## Calculated product of resistivity and mean free path, mean nearest-neighbour distance, density and Drude plasma energy of crystals of space group Pmmn

This table gives product of resistivity and mean free path, mean nearest-neighbour distance, density and Drude plasma energy for 6 crystals of space group Pmmn, all values calculated with PBEsol in VASP 6.6.1.

```
crystal	resistivity × mean free path (×10⁻¹⁶ Ω m²)	mean nearest-neighbour distance (Å)	density (g/cm³)	Drude plasma energy (eV)
RhIr	4.286	2.68	17.788	8.820
NiPd	5.680	2.51	10.848	6.099
CuRh	6.548	2.57	10.927	5.081
FeNi	7.578	2.44	8.811	5.650
AgAu	8.871	2.86	15.083	8.329
AgPd	10.476	2.75	11.459	5.251
```

The mean nearest-neighbour distance broadly follows the density: crystals whose density is higher mostly have a larger mean nearest-neighbour distance. Although the density of RhIr is higher than that of AgAu (17.788 g/cm³ against 15.083 g/cm³), its mean nearest-neighbour distance is smaller (2.68 Å against 2.86 Å). The density ranges from 8.811 g/cm³ for FeNi to 17.788 g/cm³ for RhIr.